Density, formation energy and volume per atom for crystals of three elements

The table lists 10 crystals of three elements. For each, it gives the density, formation energy and volume per atom. The values were calculated with LDA in Quantum ESPRESSO 7.5.

```
crystal    structure  density (g/cm³)  formation energy (eV/atom)  volume per atom (Å³)
Nb4CN3          P3m1            8.298                       -1.19                  10.6
Hf3MoN4         Imm2           13.326                       -1.77                  10.7
AgIrO3         Fd-3m            9.446                       -0.75                  12.2
CoWGe         P3_112           13.424                        0.09                  13.0
Al8Pt5Ru3      Pm-3m           11.557                       -0.91                  13.4
Zr3CN            R3m            6.900                       -1.29                  14.4
Cu2BrN            C2            6.044                        0.24                  15.2
RbLaF4          R-3m            4.703                       -3.90                  17.7
GaIn2As3       I-4m2            5.676                       -0.22                  25.6
BaAlGe         P-6m2            4.914                       -0.53                  26.7
```

CoWGe had the highest density in the table, 13.424 g/cm³. RbLaF4 had the lowest, 4.703 g/cm³. A higher density generally went with a smaller volume per atom. This was a tendency, not a strict rule. An exception appeared with CoWGe. Its density of 13.424 g/cm³ exceeded the 8.298 g/cm³ of Nb4CN3. Its volume per atom of 13.0 Å³ was nonetheless larger than that of Nb4CN3, which was 10.6 Å³. CoWGe had the larger volume per atom, yet it was the denser crystal. Its atoms were heavier on average: 105.13 u against 53.21 u for Nb4CN3. Density is mean atomic mass over volume per atom. The heavier atoms more than made up for the extra room.